Band gap and electron affinity of films that contain tantalum

Each row is one of 6 films that contain tantalum, with its band gap and electron affinity as calculated with r2SCAN in the unnamed plane-wave code. For the structures, we used ones already relaxed with PBE, a separate method from the one used here.

| crystal | crystal structure | film | band gap (eV) | electron affinity (eV) |
|---|---|---|---|---|
| TaAgS3(110) | Cmcm | 13.2 Å | 0.22 | 5.6 |
| TiTaO4(110) | I4_1md | 9.5 Å | 0.29 | 4.3 |
| Ta2O5(010) | Pmmn | 13.1 Å | 1.55 | 4.4 |
| TaAlN2O(010) | Cc | 6.1 Å | 1.71 | 3.5 |
| YTaO4(001) | P2_1 | 16.1 Å | 2.96 | 0.7 |
| YTaPb2O6(010) | Amm2 | 6.2 Å | 3.78 | 2.0 |

If we look down the band gap column, YTaPb2O6(010) has the largest band gap, 3.78 eV, while TaAgS3(110) has the smallest band gap, 0.22 eV. On the whole, electron affinity and band gap pull in opposite directions, in the sense that crystals whose electron affinity is larger mostly have a smaller band gap. Take Ta2O5(010) and TiTaO4(110), though. The electron affinity of Ta2O5(010) is larger, 4.4 eV to 4.3 eV, but its band gap, at 1.55 eV, is larger than the 0.29 eV of TiTaO4(110).